On the lattice thermal conductivity at 300 K and mean nearest-neighbour distance of crystals that contain cadmium

In the table that follows, 10 crystals that contain cadmium are listed together with their lattice thermal conductivity at 300 K and mean nearest-neighbour distance. These values were not measured but calculated, with PET-OMAD-S+D3(BJ) in UPET 0.3.1.

\begin{tabular}{lrr}
\hline
crystal & lattice thermal conductivity at 300 K (W/(m K)) & mean nearest-neighbour distance (Å) \\
\hline
CdF2 (fluorite) & 4 & 2.32 \\
ZnCd2S3 (I-4m2) & 10 & 2.41 \\
CdCu2SnSe4 (I-42m) & 4 & 2.42 \\
MgCdS2 (P3m1) & 9 & 2.44 \\
Mg2Cd2TeS3 (R3m) & 3 & 2.48 \\
ZnCd2Se3 (I-4m2) & 5 & 2.52 \\
Cd5Te2Se2S (R3m) & 2 & 2.61 \\
ZnCd2Te3 (I-4m2) & 4 & 2.69 \\
MgCdTe2 (P-4m2) & 4 & 2.76 \\
CdTe (zinc blende) & 6 & 2.78 \\
\hline
\end{tabular}

The values of the lattice thermal conductivity at 300 K were scattered without a clear pattern when set against the mean nearest-neighbour distance. The series ZnCd2S3 10 W/(m K), ZnCd2Se3 5 W/(m K), ZnCd2Te3 4 W/(m K) showed a steady fall of the lattice thermal conductivity at 300 K as one element was replaced by the next one down its group.